**Computed values of formation energy and band gap for crystals of space group P-6**

Calculations with PBE, run in Quantum ESPRESSO 7.5, provide the formation energy and band gap of the 6 crystals of space group P-6 listed below. The column for mean atomic mass follows from the formula of each crystal and does not depend on the calculations.

| crystal | formation energy (eV/atom) | mean atomic mass (u) | band gap (eV) |
|---|---|---|---|
| Ta2MoN3 | -0.822 | 83.31 | 0.0 |
| BaHgPbSe3 | -0.565 | 130.34 | 0.9 |
| SrHgPbSe3 | -0.535 | 122.05 | 0.7 |
| CaHgPbSe3 | -0.501 | 114.13 | 0.3 |
| MgHgPbSe3 | -0.318 | 111.50 | 0.0 |
| Ca2Hg2TeC | 0.015 | 103.49 | 0.0 |

A steady rise in the band gap is seen down the group in the series MgHgPbSe3 0.0 eV, CaHgPbSe3 0.3 eV, SrHgPbSe3 0.7 eV, BaHgPbSe3 0.9 eV. As a rule, those crystals whose mean atomic mass is higher also have a band gap that is larger. Such calculations leave open whether every crystal listed can be made. Some exist only on paper.